**Crystals of space group I-4m2: calculated lattice parameter c and shear modulus**

The lattice parameter c and shear modulus of 7 crystals of space group I-4m2 were obtained from PW91 calculations performed with SIESTA and are collected in the table.

| crystal | c (Å) | shear modulus (GPa) |
|---|---|---|
| Al3P2N | 15.189 | 55.7 |
| Al3As2N | 15.521 | 47.7 |
| AlIn2SbP2 | 18.090 | 28.6 |
| ZnCd2Te3 | 19.551 | 11.1 |
| AlIn2SbAs2 | 18.549 | 25.7 |
| ZnCd2S3 | 17.471 | 21.1 |
| ZnCd2Se3 | 18.270 | 17.1 |

Crystals with a larger lattice parameter c tend to have a lower shear modulus. AlIn2SbP2 goes against this: its lattice parameter c is larger than that of ZnCd2S3 (18.090 Å against 17.471 Å), yet its shear modulus is higher (28.6 GPa against 21.1 GPa).